**Calculated ionisation energy, mean nearest-neighbour distance and electron affinity of films that contain platinum**

Listed here are the ionisation energy, mean nearest-neighbour distance and electron affinity of 16 films that contain platinum, as obtained from PBE calculations run in GPAW.

| crystal | crystal structure | film | ionisation energy (eV) | mean nearest-neighbour distance (Å) | electron affinity (eV) |
|---|---|---|---|---|---|
| PdPtF8(100) | C2 | 6.7 Å | 8.6 | 1.908 | 8.5 |
| PtF4(110) | Fdd2 | 6.8 Å | 8.3 | 1.919 | 8.2 |
| K2PtF6(10-10) | P-3m1 | 20.4 Å | 5.8 | 2.163 | 3.3 |
| PtSnSe(001) | P2_13 | 12.7 Å | 5.0 | 2.548 | 4.6 |
| Pt2TeSe2S(010) | Cm | 3.8 Å | 4.8 | 2.371 | 4.7 |
| PtTe2(10-10) | CdI2 type | 3.5 Å | 4.8 | 2.645 | 4.4 |
| PtTeSe(11-20) | P-3m1 | 3.9 Å | 4.7 | 2.489 | 4.4 |
| PtBiTe(001) | P2_13 | 6.8 Å | 4.5 | 2.709 | 4.3 |
| TiPtGe(110) | half-Heusler | 10.6 Å | 4.3 | 2.542 | 4.2 |
| Ti3Pt3SiGe2(11-20) | P3m1 | 8.4 Å | 4.2 | 2.510 | 4.2 |
| TiPtSi(110) | half-Heusler | 8.3 Å | 4.2 | 2.482 | 4.1 |
| HfPtGe2(100) | Pmn2_1 | 3.9 Å | 4.2 | 2.557 | 4.1 |
| YPtBi(110) | half-Heusler | 4.8 Å | 3.5 | 2.730 | 3.4 |
| Na2PtC2(11-20) | P-3m1 | 4.5 Å | 3.0 | 1.891 | 2.1 |
| Cs2PtC2(11-20) | P-3m1 | 8.6 Å | 2.1 | 2.165 | 1.6 |
| Rb2PtC2(11-20) | P-3m1 | 5.5 Å | 1.2 | 2.085 | 0.7 |

Of the crystals in the table, PdPtF8(100) has the largest electron affinity (8.5 eV) and Rb2PtC2(11-20) the smallest (0.7 eV). In most cases, the crystals with a higher ionisation energy are also those with a larger electron affinity. Compare K2PtF6(10-10) with PtBiTe(001). The ionisation energy of K2PtF6(10-10) is higher (5.8 eV against 4.5 eV), while its electron affinity is smaller (3.3 eV against 4.3 eV), contrary to the tendency. If we separate the 3 crystals that contain carbon from the rest, their mean electron affinity is 1.5 eV, against 4.8 eV for the rest.